We calculated maximum zone-centre phonon frequency without LO shift, minimum optical phonon frequency and density for 12 crystals of two elements with PET-OMat-S in UPET, and the results are collected in the table below.

```
crystal	max. phonon at Γ, no LO shift (cm⁻¹)	min. optical phonon at Γ (cm⁻¹)	density (g/cm³)
Re2W5 (C2/m)	206.9	78.91	19.3
Fe4Pt (I4/mmm)	280.8	107.40	11.0
CoRu (Cm)	252.7	114.35	10.8
ThNi2 (P6/mmm)	224.2	87.51	10.6
Co4Rh (I4/m)	225.5	155.55	9.6
GePb2 (P-3m1)	163.9	19.00	7.4
V3Mn (Cmmm)	266.8	128.22	6.8
TaAl3 (Cmmm)	347.2	118.26	6.6
Mg2Pb (antifluorite)	194.1	160.42	5.1
Si5Pb (P3m1)	468.3	47.76	4.1
GeO2 (P6_222)	978.2	-148.04	3.4
Na3As (P6_3/mmc)	200.6	56.56	2.3
```

For density, the range runs from 2.3 g/cm³ for Na3As up to 19.3 g/cm³ for Re2W5. There is no obvious pattern connecting density with minimum optical phonon frequency in the table. A quick note on the table: negative frequencies stand for imaginary ones. An imaginary frequency means the structure is not stable in this form.